Below are 8 crystals of space group P-1 that contain oxygen with their lattice parameter a and lattice parameter b. All values were calculated with rev-vdW-DF2 using VASP.

```
crystal	a (Å)	b (Å)
In2Ge4O11	5.636	5.716
GePb5O8	5.293	5.531
SnPb5O8	5.261	5.860
SiPb5O8	5.219	5.422
Sn5PbO8	4.974	5.933
AuO2F6	4.807	5.004
As3H5O10	4.737	5.712
As2PH5O10	4.579	5.659
```

At 5.636 Å, the lattice parameter a of In2Ge4O11 is the largest lattice parameter a here. The smallest lattice parameter a is that of As2PH5O10, at 4.579 Å. Sorting by lattice parameter b doesn't bring the lattice parameter a into any clear order here. Here the lattice parameter a doesn't follow a steady trend as one element moves down its group: SiPb5O8 5.219 Å, GePb5O8 5.293 Å, SnPb5O8 5.261 Å.